This table contains minimum optical phonon frequency, density and maximum zone-centre phonon frequency without LO shift of 9 crystals of space group P-3m1, computed at the PBEsol level with CP2K 2026.2.

```
crystal,min. optical phonon at Γ (cm⁻¹),density (g/cm³),"max. phonon at Γ, no LO shift (cm⁻¹)"
SrZn2N2,129,6.137,455.46
Cd3P2,69,6.262,231.95
Ag3Bi2,59,10.182,148.34
Pt3Bi2,59,14.799,159.07
CdPb2S3,53,7.056,240.82
Au3Bi2,53,13.670,141.36
Hf2As2S,32,8.112,266.45
Al2GaInSe6,28,4.935,383.24
AlAuS2,-85,6.975,383.09
```

Where the density is higher, the maximum zone-centre phonon frequency without LO shift is usually lower. One exception is given by Hf2As2S and Cd3P2, with values of density of 8.112 g/cm³ and 6.262 g/cm³ and values of maximum zone-centre phonon frequency without LO shift of 266.45 cm⁻¹ and 231.95 cm⁻¹. Here the crystal with the higher density, Hf2As2S, has the higher maximum zone-centre phonon frequency without LO shift. Although the density is almost equal for CdPb2S3 (7.056 g/cm³) and AlAuS2 (6.975 g/cm³), the maximum zone-centre phonon frequency without LO shift differs clearly, at 240.82 cm⁻¹ against 383.09 cm⁻¹. A mean density of 12.884 g/cm³ is found for the 3 crystals that contain bismuth. For the others, the mean is 6.579 g/cm³. Imaginary phonon frequencies are listed as negative values in the table. Where such values occur, the structure is not stable in the given form.